Lattice parameter c and formation energy of crystals of space group Pmm2 that contain bromine

Calculated lattice parameter c and formation energy of 6 crystals of space group Pmm2 that contain bromine (PBE, Quantum ESPRESSO).

| crystal | c (Å) | formation energy (eV/atom) |
|---|---|---|
| BaPbAsBr | 7.86 | -0.87 |
| Hg4PTe2Br | 6.45 | -0.15 |
| Zn4PTe2Br | 5.95 | -0.44 |
| MgCuPBr | 6.30 | -0.44 |
| Cd4PTe2Br | 6.39 | -0.41 |
| Mg4PTe2Br | 6.19 | -0.83 |

The lattice parameter c ranges from 5.95 Å for Zn4PTe2Br to 7.86 Å for BaPbAsBr. No clear link between formation energy and lattice parameter c appears in these data. Along Zn4PTe2Br 5.95 Å, Cd4PTe2Br 6.39 Å, Hg4PTe2Br 6.45 Å, where one element descends its group, the lattice parameter c rises steadily. Calculations of this kind cannot tell whether each crystal can be made, and some of them exist only on paper.